The table lists the density of states near the Fermi level, maximum atomic spin moment and degree of spin polarisation near the Fermi level of 6 crystals of four elements, all calculated with RPBE in the unnamed code.

| crystal | structure | DOS within 0.2 eV of the Fermi level (states/eV per atom) | max. spin moment of an atom (μB) | degree of spin polarisation (%) |
|---|---|---|---|---|
| Hf3Co3SiGe2 | P-6 | 0.6 | 0.47 | 12.36 |
| Zr3Co3SiGe2 | P-6 | 0.7 | 0.50 | 13.13 |
| Ba2CoMoO6 | Fm-3m | 0.5 | 2.56 | 100.00 |
| Ba2FeMoO6 | Fm-3m | 0.2 | 3.59 | 100.00 |
| Li2Co3Ni3C2 | P-4m2 | 0.7 | 0.53 | 50.50 |
| KTi2TaO6 | P4mm | 0.2 | 1.05 | 64.65 |

Crystals with a higher degree of spin polarisation near the Fermi level mostly have a larger maximum atomic spin moment as well. On average, the degree of spin polarisation near the Fermi level is 88.22 % for the 3 crystals that contain oxygen and 25.33 % for the rest.